## Median optical transition energy, onset of strong absorption and reflectance at 589 nm in a set of crystals of three elements

Calculations with r2SCAN (shifted to the r2SCANh gap), performed in VASP, provide the median optical transition energy, onset of strong absorption and reflectance at 589 nm of the 15 crystals of three elements tabulated below. No calculation is involved in the mean atomic mass, which is fixed by the chemical formula.

| crystal | structure | median optical transition energy (eV) | onset of absorption above 10 per μm (eV) | reflectance at 589 nm (%) | mean atomic mass (u) |
|---|---|---|---|---|---|
| ZnSiO3 | R3c | 13.829 | 7.06 | 8.79 | 28.3 |
| Ba2SnO4 | I4/mmm | 10.105 | 5.15 | 10.55 | 65.3 |
| ZnGeO3 | R3c | 11.481 | 4.89 | 10.96 | 37.2 |
| LiVO3 | R-3 | 7.091 | 4.09 | 17.61 | 21.2 |
| YCuS2 | P-4m2 | 6.195 | 3.18 | 20.98 | 54.1 |
| CuInS2 | P-4m2 | 5.614 | 2.37 | 23.16 | 60.6 |
| ScCuS2 | P-4m2 | 5.451 | 2.99 | 23.64 | 43.2 |
| VAgO3 | R-3 | 5.188 | 2.77 | 25.07 | 41.4 |
| CuBSe2 | I-42d | 5.768 | 3.29 | 26.04 | 58.1 |
| Mg2AsP7 | P1 | 5.277 | 2.75 | 29.77 | 34.0 |
| MgAs2P2 | P2_1/c | 4.924 | 2.38 | 32.09 | 47.2 |
| MgAs3P | Pc | 4.635 | 2.23 | 34.16 | 56.0 |
| VAuO3 | R-3 | 3.862 | 2.06 | 37.54 | 59.2 |
| MgPbP2 | I-42d | 3.851 | 1.97 | 40.61 | 73.4 |
| VCuO3 | R-3 | 2.502 | 1.60 | 55.38 | 32.5 |

Of all crystals listed, VCuO3 shows the highest reflectance at 589 nm (55.38 %). At the other end of the range stands ZnSiO3, with 8.79 %. Crystals with a higher median optical transition energy tend to have a lower reflectance at 589 nm, although the relation is not strict. The trend does not hold for all pairs. The median optical transition energy of CuBSe2 is higher than that of ScCuS2 (5.768 eV against 5.451 eV), but its reflectance at 589 nm is higher (26.04 % against 23.64 %). Along the series VCuO3 55.38 %, VAgO3 25.07 %, VAuO3 37.54 %, in which a single element is replaced by the next one down its group, the reflectance at 589 nm does not change monotonically.